optB88-vdW calculations in VASP 6.6.1 gave the density of states near the Fermi level, density and volume per atom listed here for 10 crystals that contain antimony. Mean atomic masses come from the formulas, not from the calculations.

```
crystal    structure  DOS within 0.2 eV of the Fermi level (states/eV per atom)  mean atomic mass (u)  density (g/cm³)  volume per atom (Å³)
Zr2GaSb3       P-4m2                                                       0.39                 102.9              7.4                 22.96
NiCu2Sb      Heusler                                                       0.39                  76.9              8.8                 14.55
PdSb       NiAs type                                                       0.47                 114.1              8.9                 21.24
YScSb4          Amm2                                                       0.53                 103.5              6.5                 26.28
CoSbS         Pmn2_1                                                       0.18                  70.9              6.8                 17.39
NbSbCl          P3m1                                                       0.57                  83.4              6.1                 22.76
Al2B2SbN3      P-6m2                                                       0.50                  29.9              3.4                 14.41
NiSb       NiAs type                                                       0.57                  90.2              8.4                 17.75
PtSb       NiAs type                                                       0.48                 158.4             12.1                 21.66
Ga2SbN          P3m1                                                       0.37                  68.8              5.8                 19.86
```

A higher density tends to go with a higher mean atomic mass. NiCu2Sb and YScSb4 are an exception. With 8.8 g/cm³ against 6.5 g/cm³, NiCu2Sb has the higher density, yet its mean atomic mass of 76.9 u is lower than the 103.5 u of YScSb4. YScSb4 has the heavier atoms, yet it is less dense than NiCu2Sb. Each atom occupies 26.28 Å³, against 14.55 Å³ in NiCu2Sb, and that difference in volume decides the density. With one element replaced by the next in its group, the density goes up each time: NiSb 8.4 g/cm³, PdSb 8.9 g/cm³, PtSb 12.1 g/cm³.